Ionisation energy, surface energy and band gap for films with (010) faces

The data set covers 9 films with (010) faces. For each crystal it gives ionisation energy, surface energy and band gap, calculated with r2SCAN+rVV10 using the unnamed plane-wave code.

\begin{tabular}{lrrrrr}
\hline
crystal & crystal structure & film & ionisation energy (eV) & surface energy (J/m²) & band gap (eV) \\
\hline
ScAlN2(010) & Pna2\_1 & 13.7 Å & 4.789 & 2.09 & 3.0 \\
NbVO5(010) & Cm & 7.4 Å & 7.305 & 0.64 & 2.3 \\
LiInSe2(010) & Pna2\_1 & 17.1 Å & 6.298 & 0.53 & 2.2 \\
Nb2O5(010) & Pmmn & 12.9 Å & 6.085 & 0.95 & 1.7 \\
SrW2O6(010) & C2/m & 13.2 Å & 6.252 & 1.20 & 1.7 \\
ScIn2Cu3O6(010) & C2/m & 14.8 Å & 4.303 & 1.25 & 0.8 \\
PdS2(010) & Pbca & 5.6 Å & 5.708 & 0.60 & 0.7 \\
HgP4(010) & P2\_1/c & 13.0 Å & 5.070 & 0.85 & 0.7 \\
PbO2(010) & Pbcn & 11.9 Å & 7.651 & 1.26 & 0.5 \\
\hline
\end{tabular}

The band gaps and the ionisation energies in this table are not clearly related. The band gap ranges from 0.5 eV for PbO2(010) to 3.0 eV for ScAlN2(010).